# Fermi velocity, net spin moment per atom, density and mean nearest-neighbour distance of crystals that contain europium

Calculations with PBEsol, run in VASP 6.6.1, provide the Fermi velocity, net spin moment per atom, density and mean nearest-neighbour distance of the 11 crystals that contain europium in the table below.

```
crystal            mean Fermi velocity (×10⁵ m/s)  net moment per atom (μB)  density (g/cm³)  mean nearest-neighbour distance (Å)
EuAu3 (Fm-3m)                               2.392                     1.683            15.16                                 2.98
EuGeP2 (P3m1)                               1.450                     1.697             4.52                                 2.43
EuCdCuPd (F-43m)                            2.446                     1.709             9.42                                 2.92
EuAg3 (Fm-3m)                               2.533                     1.729             9.47                                 3.00
EuGeSb2 (P3m1)                              2.532                     1.919             6.00                                 2.76
EuSiSb2 (P3m1)                              2.707                     1.949             5.68                                 2.70
EuGe2 (CdI2 type)                           2.465                     2.302             7.36                                 2.70
EuH2 (fluorite)                             1.125                     2.315             6.24                                 2.37
EuF2 (fluorite)                             0.838                     2.332             6.63                                 2.49
EuCd (R-3m)                                 2.436                     3.772             7.37                                 3.31
Eu3Ga (Fm-3m)                               2.364                     5.491             8.01                                 3.28
```

The density and the mean nearest-neighbour distance tend to rise together: a higher density usually comes with a larger mean nearest-neighbour distance. The tendency does not hold for EuAu3 and EuCd. Although EuAu3 has a higher density (15.16 g/cm³ against 7.37 g/cm³), its mean nearest-neighbour distance is smaller than that of EuCd (2.98 Å against 3.31 Å). The 3 crystals that contain germanium have a mean density of 5.96 g/cm³, the others a mean of 8.50 g/cm³. The lowest density belongs to EuGeP2 (4.52 g/cm³), the highest density to EuAu3 (15.16 g/cm³).